For 18 crystals of space group Fmm2, the density and mean nearest-neighbour distance come from calculations with PET-OMat-S in UPET 0.3.1. The table collects them. The mean atomic mass column is not computed. It is fixed by the chemical formula.

| crystal | density (g/cm³) | mean atomic mass (u) | mean nearest-neighbour distance (Å) |
|---|---|---|---|
| SiC3 | 3.132 | 16 | 1.6588 |
| Na4P3C4N | 1.541 | 21 | 1.8433 |
| Si3C | 2.555 | 24 | 1.9462 |
| Si2Ge3Sn2C | 4.994 | 65 | 2.2193 |
| Cu2SnP2Cl2 | 3.982 | 54 | 2.3413 |
| Fe3CoNi | 8.312 | 57 | 2.4430 |
| Al4Sb2AsP | 3.671 | 57 | 2.4937 |
| Al2Ga2SbAs3 | 4.451 | 67 | 2.5108 |
| Ru | 12.046 | 101 | 2.6040 |
| Cu3W4 | 15.104 | 132 | 2.6055 |
| TiAlW | 8.906 | 86 | 2.6986 |
| PtRh7 | 13.276 | 114 | 2.7114 |
| Cs2Cu2IBr5 | 4.414 | 92 | 2.7118 |
| Nb2W4Mo | 14.501 | 145 | 2.7468 |
| Ga2In2Te3Se | 5.678 | 104 | 2.7744 |
| In8Sb7As | 5.377 | 115 | 2.8157 |
| Co2SnPb3 | 11.434 | 143 | 2.8279 |
| Zr4Hf8Al3Ga | 9.601 | 121 | 3.0283 |

Zr4Hf8Al3Ga has the largest mean nearest-neighbour distance in the table, 3.0283 Å. SiC3 has the smallest, 1.6588 Å. As a tendency, the mean atomic mass is higher in crystals whose mean nearest-neighbour distance is larger. An exception to the trend: Ga2In2Te3Se has a larger mean nearest-neighbour distance than Cu3W4 (2.7744 Å against 2.6055 Å), but a lower mean atomic mass (104 u against 132 u). Likewise, Zr4Hf8Al3Ga and Nb2W4Mo run against the tendency. For Zr4Hf8Al3Ga, the mean nearest-neighbour distance is 3.0283 Å and the mean atomic mass is 121 u. For Nb2W4Mo, the values are 2.7468 Å and 145 u. So Zr4Hf8Al3Ga has the larger mean nearest-neighbour distance but the lower mean atomic mass. Some of these crystals exist only on paper. The calculations do not show whether all of them can be made.